**Change in volume per atom and distance to the site's neighbours for a set of point defects in crystals that contain indium**

Below are 12 point defects in crystals that contain indium with their change in volume per atom and distance to the site's neighbours. The values come from GFN1-xTB calculations run in tblite.

| crystal | crystal structure | defect | change in volume (%) | mean distance to neighbours (Å) |
|---|---|---|---|---|
| In5As4P | I-4 | 8.33% Te | 2.496 | 2.85 |
| Ga2In3P5 | I-4m2 | 10% Te | 4.137 | 2.78 |
| InP | zinc blende | Bi-doped, cell of 32 atoms | 1.528 | 2.70 |
| GaInP2 | R3m | 14.3% Pb, +1.5% biaxial strain in the (0001) plane | 0.978 | 2.70 |
| In2AsP | R3m | Pb-doped, +3% biaxial strain in the (0001) plane, cell of 28 atoms | −0.498 | 2.68 |
| AlGa3In2P6 | Cm | 25% Cd | 1.058 | 2.64 |
| In4As3P | P-42m | 16.7% S, +1.6% biaxial strain in the (001) plane | 0.431 | 2.62 |
| Al2In5AsP6 | Imm2 | 20% Sn | −0.815 | 2.52 |
| Ga3InP4 | R3m | S-doped, cell of 32 atoms | 1.089 | 2.51 |
| Ga3InAs4 | P3m1 | P-doped, cell of 48 atoms | −0.243 | 2.45 |
| GaIn2P3 | P3m1 | Ge-doped, +0.5% biaxial strain in the (0001) plane, cell of 24 atoms | −0.759 | 2.37 |
| In4AsP3 | P-43m | N-doped, cell of 32 atoms | −2.918 | 2.31 |

Crystals with a larger change in volume per atom tend to have a larger distance to the site's neighbours as well. Compare S-doped Ga3InP4 with Pb-doped In2AsP. With 1.089 % against −0.498 %, S-doped Ga3InP4 has the larger change in volume per atom. Its distance to the site's neighbours, however, is smaller, at 2.51 Å against 2.68 Å. P-doped Ga3InAs4 and Al2In5AsP6 with 20% Sn form a further exception. For P-doped Ga3InAs4 the change in volume per atom is −0.243 % and for Al2In5AsP6 with 20% Sn it is −0.815 %, so P-doped Ga3InAs4 has the larger change in volume per atom. Even so, the distance to the site's neighbours of P-doped Ga3InAs4, 2.45 Å, is smaller than that of Al2In5AsP6 with 20% Sn, 2.52 Å.